**Calculated density, maximum zone-centre phonon frequency without LO shift and bulk modulus of crystals of four elements**

The following table contains calculated values of the density, maximum zone-centre phonon frequency without LO shift and bulk modulus for 12 crystals of four elements. The calculations were performed in LAMMPS with Stillinger-Weber.

| crystal | density (g/cm³) | max. phonon at Γ, no LO shift (cm⁻¹) | bulk modulus (GPa) |
|---|---|---|---|
| Hg5TeSe2S2 (Imm2) | 8.1 | 339.18 | 54 |
| Cd2Hg2TeSe3 (Pm) | 7.0 | 244.82 | 50 |
| Cd3HgTe2Se2 (P3m1) | 6.4 | 245.50 | 47 |
| ZnCd3HgTe5 (Cm) | 6.3 | 255.57 | 45 |
| Cd3HgTe3S (P3m1) | 6.3 | 334.47 | 47 |
| Zn4Cd4Te7Se (P3m1) | 5.8 | 286.20 | 51 |
| Zn3Cd3Te5S (Cm) | 5.7 | 388.79 | 52 |
| Cd3TeSeS (Cm) | 5.6 | 353.94 | 51 |
| Zn2Cd3Te3S2 (R3m) | 5.5 | 432.26 | 57 |
| Zn3TeSeS (Imm2) | 5.0 | 426.40 | 86 |
| Zn3Cd3SeS5 (Cm) | 4.7 | 438.40 | 70 |
| Zn4CdSeS4 (R3m) | 4.5 | 457.79 | 81 |

At 457.79 cm⁻¹, the maximum zone-centre phonon frequency without LO shift of Zn4CdSeS4 is the highest in this set. That of Cd2Hg2TeSe3, at 244.82 cm⁻¹, is the lowest. As a rule, though not without exceptions, the crystals with the higher maximum zone-centre phonon frequency without LO shift are those with the lower density. One exception is Hg5TeSe2S2, compared with ZnCd3HgTe5. Although the maximum zone-centre phonon frequency without LO shift of Hg5TeSe2S2 is higher (339.18 cm⁻¹ against 255.57 cm⁻¹), its density (8.1 g/cm³) is higher than that of ZnCd3HgTe5 (6.3 g/cm³). The 8 crystals that contain sulfur have a mean maximum zone-centre phonon frequency without LO shift of 396.40 cm⁻¹, compared with 258.02 cm⁻¹ for the remaining crystals. For Hg5TeSe2S2 and Cd3HgTe3S, the maximum zone-centre phonon frequency without LO shift differs only slightly (339.18 cm⁻¹ against 334.47 cm⁻¹), whereas the density differs markedly (8.1 g/cm³ against 6.3 g/cm³).